## Calculated density of states near the Fermi level and degree of spin polarisation near the Fermi level for crystals of four elements

The table below lists density of states near the Fermi level and degree of spin polarisation near the Fermi level for 16 crystals of four elements. All values were calculated with RPBE in GPAW. I took structures that had already been relaxed with PBEsol.

```
crystal,DOS within 0.2 eV of the Fermi level (states/eV per atom),degree of spin polarisation (%)
Co3PtSiS2 (R-3m),0.728,6.3
ZrVCN (P3m1),0.773,6.8
Al5Ni2AgRu (Pmm2),0.643,17.2
Co3Sn2TeSe (R3m),0.597,22.9
La2AlRuO6 (Fm-3m),0.409,32.7
CoCuAgBi (P3m1),0.784,35.4
MnCoNiPd (Pmm2),0.756,41.8
Co3Sn2SeS (R3m),0.489,43.4
Co3Pd3Si2Ge (P-6),0.879,52.4
BaHfFe2O6 (R32),0.479,53.0
Co3Sn2SeO (R3m),0.408,74.1
MnNiSeS (Pmc2_1),0.398,84.8
RuSnPb2O6 (I4/m),0.447,94.9
HfRuPb2O6 (C2/m),0.295,97.4
Cs2MnAgF6 (Fm-3m),0.248,100.0
Rb2MnAgF6 (Fm-3m),0.218,100.0
```

Crystals with a higher degree of spin polarisation near the Fermi level mostly have a lower density of states near the Fermi level. It is a tendency, not a strict rule. Compare Co3Pd3Si2Ge with Al5Ni2AgRu. Co3Pd3Si2Ge has the higher degree of spin polarisation near the Fermi level of the two, 52.4 % against 17.2 %. Its density of states near the Fermi level is still higher, 0.879 states/eV per atom against 0.643 states/eV per atom. Co3Pd3Si2Ge has a degree of spin polarisation near the Fermi level of 52.4 % and BaHfFe2O6 one of 53.0 %, nearly the same. The density of states near the Fermi level is 0.879 states/eV per atom for Co3Pd3Si2Ge but 0.479 states/eV per atom for BaHfFe2O6. For the 4 crystals that contain manganese, I get a mean degree of spin polarisation near the Fermi level of 81.7 %. The remaining ones give 44.7 %.